Listed below are the mean nearest-neighbour distance and surface energy of 17 films with (11-20) faces. All values were calculated with MEAM in LAMMPS.

```json
[
  {"crystal": "Si5C3(11-20)", "crystal structure": "R3m", "film": "4.8 Å", "mean nearest-neighbour distance (Å)": 1.8250, "surface energy (J/m²)": 2.043},
  {"crystal": "Nb4C3(11-20)", "crystal structure": "R-3m", "film": "7.8 Å", "mean nearest-neighbour distance (Å)": 2.1435, "surface energy (J/m²)": 2.505},
  {"crystal": "Co2Pd(11-20)", "crystal structure": "CdI2 type", "film": "6.6 Å", "mean nearest-neighbour distance (Å)": 2.4430, "surface energy (J/m²)": 2.066},
  {"crystal": "NiCu(11-20)", "crystal structure": "WC type", "film": "8.6 Å", "mean nearest-neighbour distance (Å)": 2.4461, "surface energy (J/m²)": 1.610},
  {"crystal": "Al2Ni(11-20)", "crystal structure": "CdI2 type", "film": "5.6 Å", "mean nearest-neighbour distance (Å)": 2.4493, "surface energy (J/m²)": 1.234},
  {"crystal": "Ni2Pd(11-20)", "crystal structure": "P-3m1", "film": "4.0 Å", "mean nearest-neighbour distance (Å)": 2.4529, "surface energy (J/m²)": 1.698},
  {"crystal": "CoCu3(11-20)", "crystal structure": "R-3m", "film": "6.2 Å", "mean nearest-neighbour distance (Å)": 2.4567, "surface energy (J/m²)": 1.553},
  {"crystal": "TiAl2Ni3(11-20)", "crystal structure": "P-3m1", "film": "8.2 Å", "mean nearest-neighbour distance (Å)": 2.4603, "surface energy (J/m²)": 1.904},
  {"crystal": "NiCu3(11-20)", "crystal structure": "R-3m", "film": "6.2 Å", "mean nearest-neighbour distance (Å)": 2.4626, "surface energy (J/m²)": 1.531},
  {"crystal": "NiPd(11-20)", "crystal structure": "R-3m", "film": "4.0 Å", "mean nearest-neighbour distance (Å)": 2.5100, "surface energy (J/m²)": 1.612},
  {"crystal": "Al3Ni(11-20)", "crystal structure": "R-3m", "film": "8.6 Å", "mean nearest-neighbour distance (Å)": 2.5508, "surface energy (J/m²)": 1.147},
  {"crystal": "FePt(11-20)", "crystal structure": "R-3m", "film": "5.4 Å", "mean nearest-neighbour distance (Å)": 2.5725, "surface energy (J/m²)": 2.628},
  {"crystal": "Ag(11-20)", "crystal structure": "R-3m", "film": "4.3 Å", "mean nearest-neighbour distance (Å)": 2.7369, "surface energy (J/m²)": 0.956},
  {"crystal": "MgAl2(11-20)", "crystal structure": "P-3m1", "film": "7.4 Å", "mean nearest-neighbour distance (Å)": 2.8017, "surface energy (J/m²)": 0.722},
  {"crystal": "MgAl7(11-20)", "crystal structure": "R-3m", "film": "5.8 Å", "mean nearest-neighbour distance (Å)": 2.8231, "surface energy (J/m²)": 0.845},
  {"crystal": "Li5Mg(11-20)", "crystal structure": "P-6m2", "film": "6.1 Å", "mean nearest-neighbour distance (Å)": 2.9279, "surface energy (J/m²)": 0.467},
  {"crystal": "Li(11-20)", "crystal structure": "R-3m", "film": "6.1 Å", "mean nearest-neighbour distance (Å)": 2.9979, "surface energy (J/m²)": 0.404}
]
```

The crystals with a higher surface energy mostly have a smaller mean nearest-neighbour distance. FePt(11-20) runs against this tendency: its surface energy is higher than that of NiCu(11-20) (2.628 J/m² vs. 1.610 J/m²), but its mean nearest-neighbour distance is larger (2.5725 Å vs. 2.4461 Å).